Table of electron affinity, band gap and ionisation energy for films that contain oxygen

VASP was used to calculate the electron affinity, band gap and ionisation energy of 9 films that contain oxygen with HSE06, and the results were entered in the table. The crystal structures had been relaxed beforehand with PBE.

| crystal | crystal structure | film | electron affinity (eV) | band gap (eV) | ionisation energy (eV) |
|---|---|---|---|---|---|
| SiCO4(010) | – | 8 Å, O at the surface | 2.34 | 7.585 | 9.9 |
| HfTiO4(010) | P2_1/m | 7.3 Å | 3.41 | 5.039 | 8.5 |
| Si3Se2O4(100) | – | 8 Å, Se at the surface | 1.92 | 4.606 | 6.5 |
| GeSnO4(100) | P-42_1m | 4.7 Å | 5.55 | 4.138 | 9.7 |
| Pb2ClOF(110) | Cmme | 8.0 Å | 2.68 | 3.543 | 6.2 |
| TiO2(101) | rutile | 12.5 Å | 4.20 | 3.398 | 7.6 |
| VAlO4(100) | I-4m2 | 7.4 Å | 6.40 | 2.734 | 9.1 |
| MgZnO2(11-20) | R-3m | 4.6 Å | 3.65 | 1.616 | 5.3 |
| Al2CO(010) | Ima2 | 7.8 Å | 3.30 | 1.498 | 4.8 |

No crystal in the table exceeded SiCO4(010) in band gap, which came to 7.585 eV, and none fell below Al2CO(010), at 1.498 eV. A larger band gap mostly went together with a higher ionisation energy. The tendency did not hold for Si3Se2O4(100) and VAlO4(100). With a larger band gap (4.606 eV against 2.734 eV), Si3Se2O4(100) nevertheless had the lower ionisation energy of the two (6.5 eV against 9.1 eV). Another exception was found for HfTiO4(010) and GeSnO4(100). Although HfTiO4(010) had the larger band gap, at 5.039 eV compared with 4.138 eV for GeSnO4(100), its ionisation energy (8.5 eV) was lower than that of GeSnO4(100) (9.7 eV).